# Results for crystals that contain lead: band gaps

For 7 crystals that contain lead, I calculated the band gaps with G0W0@PBE as implemented in VASP 6.6.1. The results are collected in the following table. I took the geometries from a prior relaxation with PBEsol. I derived the mean atomic mass from the chemical formula, not from the calculations.

| crystal | structure | band gap (eV) | mean atomic mass (u) |
|---|---|---|---|
| HfNiPb | half-Heusler | 0.877 | 148.13 |
| NbCoPb | half-Heusler | 0.863 | 119.68 |
| CsPbCl3 | cubic perovskite | 3.141 | 89.29 |
| TiPbTeO2 | P4mm | 1.260 | 82.93 |
| ZrHfPb2O6 | R3m | 3.500 | 78.01 |
| BaZrHfPbO6 | Pmmm | 4.060 | 71.02 |
| SiPbC2 | P6_3mc | 1.335 | 64.83 |

The band gap and the mean atomic mass mostly move in opposite directions in this table: a larger band gap usually goes with a lower mean atomic mass. The tendency does not hold for ZrHfPb2O6 and SiPbC2. The band gap of ZrHfPb2O6 is larger (3.500 eV, against 1.335 eV for SiPbC2). Its mean atomic mass is higher (78.01 u, against 64.83 u).